Lattice parameter b, longitudinal speed of sound and Poisson's ratio of crystals of space group P1

Here 9 crystals of space group P1 are set side by side by their lattice parameter b, longitudinal speed of sound and Poisson's ratio. Every value was computed with SevenNet-0+D3(BJ) using SevenNet 0.13.0.

| crystal | b (Å) | longitudinal speed of sound (km/s) | Poisson's ratio |
|---|---|---|---|
| Hf3TiSe8 | 6.343 | 3.505 | 0.3131 |
| Ti2Si3SnO12 | 5.766 | 3.721 | 0.1577 |
| ZnBe2Cd3Se6 | 7.008 | 3.997 | 0.3507 |
| Al3Ga4As7 | 6.949 | 4.854 | 0.3098 |
| ZnBe2Cd3S6 | 6.660 | 4.925 | 0.3372 |
| ZnBe2Cd3O6 | 5.649 | 5.315 | 0.3675 |
| TaNb5O15 | 7.242 | 5.529 | 0.3132 |
| Cd4Si3GeN8 | 5.451 | 6.709 | 0.3159 |
| Mg4Si3GeN8 | 5.334 | 9.150 | 0.2828 |

- The Poisson's ratio spans a range from 0.1577 for Ti2Si3SnO12 up to 0.3675 for ZnBe2Cd3O6.
- The lattice parameter b and the Poisson's ratio show no clear connection in this table.
- When only one element changes, down a group of the periodic table, the Poisson's ratio goes up at some steps and down at others: ZnBe2Cd3O6 0.3675, ZnBe2Cd3S6 0.3372, ZnBe2Cd3Se6 0.3507.
- A mean Poisson's ratio of 0.2521 for the 3 crystals that contain silicon stands against 0.3319 for all the others.